Density and maximum zone-centre phonon frequency without LO shift, calculated with PET-OMAD-S in UPET, for 11 crystals that contain tungsten. Values are below.

```
crystal            density (g/cm³)  max. phonon at Γ, no LO shift (cm⁻¹)
ZnPdW6 (P4/mmm)              17.47                                   225
NbW2 (CdI2 type)             15.71                                   221
Ti2W3 (C2/m)                 13.76                                   263
HfWSi (Pnma)                 13.31                                   413
Nb2WMo2 (R-3m)               11.50                                   237
TiWN2 (P-6m2)                11.06                                   624
VWSi2Ge2 (P4/mmm)             8.78                                   403
TiWO4 (Pnc2)                  7.63                                   707
VWSi4 (Cmmm)                  7.40                                   422
TiAl6W (P4/mmm)               5.40                                   365
WSnO5 (I4mm)                  4.88                                  1009
```

- Where the maximum zone-centre phonon frequency without LO shift is higher, the density is mostly lower.
- TiWN2 and TiAl6W go against this. Maximum zone-centre phonon frequency without LO shift: 624 cm⁻¹ for TiWN2, 365 cm⁻¹ for TiAl6W. Density: 11.06 g/cm³ for TiWN2, 5.40 g/cm³ for TiAl6W. So TiWN2 has the higher maximum zone-centre phonon frequency without LO shift but the higher density.
- The maximum zone-centre phonon frequency without LO shift of WSnO5 is the highest here, 1009 cm⁻¹. That of NbW2 is the lowest, 221 cm⁻¹.